### Density of states near the Fermi level, Fermi velocity and density for crystals that contain copper, as calculated

Calculations with PW91 in VASP give the density of states near the Fermi level, Fermi velocity and density for the 10 crystals that contain copper in the table below.

```
crystal   structure  DOS within 0.2 eV of the Fermi level (states/eV per atom)  mean Fermi velocity (×10⁵ m/s)  density (g/cm³)
AlCu3         Fm-3m                                                      0.275                           11.72              7.2
LaCu2Si        R-3m                                                      0.595                            4.64              6.5
Al2CuRu      P4/mmm                                                      0.308                            6.46              6.7
NiCu2Hg      P4/mmm                                                      0.330                            5.10             11.5
NiCuHg2      P4/mmm                                                      0.507                            6.50             13.3
CuW          P4/mmm                                                      0.772                            5.09             14.6
Nb2CuRu      P4/mmm                                                      0.843                            3.19              9.2
BeNiCu2      P4/mmm                                                      0.279                            6.52              7.6
CaCuO2       P4/mmm                                                      0.184                            6.50              4.7
NiCuAgSn      F-43m                                                      0.413                            8.08              9.4
```

The density of states near the Fermi level ranges from 0.184 states/eV per atom for CaCuO2 up to 0.843 states/eV per atom for Nb2CuRu. As a rule of thumb, a higher density of states near the Fermi level goes with a lower Fermi velocity in this table, with some exceptions. NiCuAgSn and CaCuO2 go against this. Although NiCuAgSn has the higher density of states near the Fermi level of the two (0.413 states/eV per atom and 0.184 states/eV per atom), its Fermi velocity of 8.08 ×10⁵ m/s is higher than the 6.50 ×10⁵ m/s of CaCuO2. Likewise, NiCuHg2 has a higher density of states near the Fermi level than NiCu2Hg (0.507 states/eV per atom and 0.330 states/eV per atom), while its Fermi velocity is higher: 6.50 ×10⁵ m/s for NiCuHg2 and 5.10 ×10⁵ m/s for NiCu2Hg. AlCu3 and BeNiCu2 have nearly the same density of states near the Fermi level, 0.275 states/eV per atom and 0.279 states/eV per atom, but clearly different Fermi velocities: 11.72 ×10⁵ m/s and 6.52 ×10⁵ m/s.